Here we compare 19 crystals that contain sulfur in terms of their volume per atom and density. The values were computed with MACE-MPA-0, using MACE. The mean atomic mass is not a result of the calculations. It follows directly from the chemical formula.

| crystal | structure | volume per atom (Å³) | mean atomic mass (u) | density (g/cm³) |
|---|---|---|---|---|
| YTlSeS | R3m | 28.341 | 101 | 5.9 |
| Cd4SeS3 | P3m1 | 27.237 | 78 | 4.8 |
| Cd6SeS5 | P3m1 | 26.925 | 76 | 4.7 |
| TiP2S6 | Fdd2 | 26.667 | 34 | 2.1 |
| GaCuHg2Se3S | P1 | 25.571 | 100 | 6.5 |
| MgCd3S4 | P3m1 | 25.499 | 61 | 4.0 |
| ZnCd2S3 | I-4m2 | 24.100 | 64 | 4.4 |
| NaLiCu2S2 | Immm | 23.232 | 37 | 2.6 |
| CuSbS2 | R3m | 22.970 | 62 | 4.5 |
| ZnGa2S4 | I-4 | 21.831 | 48 | 3.6 |
| Na2ZnS2 | Ibam | 21.613 | 35 | 2.7 |
| AlIn3S6 | R3 | 21.307 | 56 | 4.4 |
| Cu2HgGeS4 | P1 | 20.798 | 66 | 5.3 |
| Al3InS6 | R3 | 18.738 | 39 | 3.4 |
| NbV2MoS6 | R3 | 16.935 | 48 | 4.7 |
| TiMnS4 | P2_1/c | 16.254 | 39 | 3.9 |
| Co3Sn2S2 | R-3m | 15.546 | 68 | 7.3 |
| Nb2CS | P6_3/mmc | 13.898 | 57 | 6.9 |
| Si2Sn2SO7 | Cm | 13.355 | 36 | 4.5 |

The density spans a range from 2.1 g/cm³ for TiP2S6 to 7.3 g/cm³ for Co3Sn2S2. There is a general tendency for the mean atomic mass to be higher where the density is higher.

The tendency breaks down for Nb2CS and Cd6SeS5: Nb2CS has the higher density of the two (6.9 g/cm³ against 4.7 g/cm³), yet its mean atomic mass (57 u) is lower than that of Cd6SeS5 (76 u). The volume per atom explains the result. It is 26.925 Å³ for Cd6SeS5 and 13.898 Å³ for Nb2CS, and this difference more than makes up for the heavier atoms of Cd6SeS5, so Cd6SeS5 has the lower density.